Calculated formation energy, mean nearest-neighbour distance and band gap of crystals that contain scandium

This table holds calculated formation energy, mean nearest-neighbour distance and band gap for 10 crystals that contain scandium. The method was PBEsol, run in VASP 6.6.1.

```
crystal              formation energy (eV/atom)  mean nearest-neighbour distance (Å)  band gap (eV)
ScTaIn2As2 (F222)                         −0.24                                 2.79            0.0
Mg3Sc (Cu3Au type)                        −0.03                                 3.17            0.0
ScVMo2 (P2/m)                              0.13                                 2.65            0.0
CsKScAgCl6 (P4/nmm)                       −1.81                                 2.71            3.1
Na2ScTlCl6 (P4/mmm)                       −1.50                                 2.71            0.0
ScInAg2F6 (Fm-3m)                         −2.11                                 2.24            0.3
ScNbO4 (P2_1/c)                           −3.04                                 1.98            2.2
Y2ScGaO6 (R3)                             −3.15                                 2.07            4.1
ScSn2 (cubic Laves)                       −0.05                                 3.16            0.0
Ca2ScNbO6 (I4/m)                          −3.22                                 2.07            3.2
```

Mg3Sc has the largest mean nearest-neighbour distance in the table, at 3.17 Å. ScNbO4 has the smallest, at 1.98 Å. The formation energy tends to follow the mean nearest-neighbour distance. It is mostly higher where the mean nearest-neighbour distance is larger. ScTaIn2As2 is an exception. Its mean nearest-neighbour distance is larger than that of ScVMo2, 2.79 Å against 2.65 Å. Yet its formation energy is lower, −0.24 eV/atom against 0.13 eV/atom. Band gaps calculated with PBEsol are usually smaller than measured ones. These calculations do not tell whether each crystal can be made. Some of them are only hypothetical.